Results for point defects in crystals that contain zinc: maximum gap near the Fermi level and distance to the site's neighbours

This table holds calculated maximum gap near the Fermi level and distance to the site's neighbours for 8 point defects in crystals that contain zinc. The calculations used PBEsol and were run in VASP.

| crystal | crystal structure | defect | max. gap near the Fermi level (eV) | mean distance to neighbours (Å) |
|---|---|---|---|---|
| MgZnSeS | P3m1 | Cl-doped, cell of 36 atoms | 1.8 | 2.597 |
| MgZn4BeSe6 | P3m1 | Ag-doped, cell of 36 atoms | 1.2 | 2.546 |
| ZnCdSeS | P3m1 | P-doped, cell of 36 atoms | 1.0 | 2.423 |
| CdZnS2 | P3m1 | 25% I | 0.8 | 2.891 |
| MgZn7O8 | P3m1 | In-doped, cell of 48 atoms | 0.4 | 2.101 |
| LiZnSb | P6_3mc | Cu-doped, cell of 24 atoms | 0.4 | 2.623 |
| Zn3CdTeS3 | P3m1 | Se-doped, cell of 32 atoms | 0.4 | 2.435 |
| Zn2HgS3 | P3m1 | Se-doped, cell of 36 atoms | 0.2 | 2.555 |

There is no clear trend linking the distance to the site's neighbours to the maximum gap near the Fermi level in these results. The distance to the site's neighbours hardly differs between Cl-doped MgZnSeS (2.597 Å) and Cu-doped LiZnSb (2.623 Å), while the maximum gap near the Fermi level does: 1.8 eV against 0.4 eV.